Sheets that contain lead: mean nearest-neighbour distance and electron affinity

For 8 sheets that contain lead, mean nearest-neighbour distance and electron affinity were calculated with PBEsol, using VASP. The table gives the results.

| crystal | mean nearest-neighbour distance (Å) | electron affinity (eV) |
|---|---|---|
| SnPbI6 | 2.9143 | 5.28 |
| ZnPbCl6 | 2.4625 | 6.14 |
| Mg3SiPb2Cl18 | 2.4179 | 6.18 |
| SnPbI4 | 3.1721 | 3.87 |
| SnPbSe2 | 2.7462 | 3.37 |
| Zn3SiPb2Cl18 | 2.3859 | 6.13 |
| Zn3Si2PbCl18 | 2.3149 | 6.09 |
| MnPbI2Cl2 | 2.7235 | 4.06 |

Mostly, the mean nearest-neighbour distance is smaller in crystals whose electron affinity is larger. Against the trend, ZnPbCl6 has a larger electron affinity than Zn3Si2PbCl18, 6.14 eV against 6.09 eV, and a mean nearest-neighbour distance that is larger, 2.4625 Å against 2.3149 Å. Of all entries, SnPbI4 shows the largest mean nearest-neighbour distance (3.1721 Å) and Zn3Si2PbCl18 the smallest (2.3149 Å).